**Calculated values of Young's modulus and minimum direct gap for crystals that contain magnesium**

Calculated Young's modulus and minimum direct gap of 6 crystals that contain magnesium are collected in the table. All values were obtained with BEEF-vdW in VASP 6.6.1.

\begin{tabular}{lrrr}
\hline
crystal & structure & Young's modulus (GPa) & minimum direct gap (eV) \\
\hline
MgZn3C4N8 & R-3m & 89.55 & 2.5 \\
MgSnPbTe3 & P3m1 & 53.23 & 0.7 \\
Mg2Al2Te2S3 & P-3m1 & 34.23 & 2.9 \\
Mg2AlAgSe4 & I-42m & 44.88 & 1.9 \\
MgSn3C4N8 & R-3m & 63.66 & 2.1 \\
MgSnPbS3 & P3m1 & 75.74 & 0.8 \\
\hline
\end{tabular}

Ordering the crystals by minimum direct gap does not produce a recognizable trend in the Young's modulus. The Young's modulus is highest for MgZn3C4N8 (89.55 GPa) and lowest for Mg2Al2Te2S3 (34.23 GPa).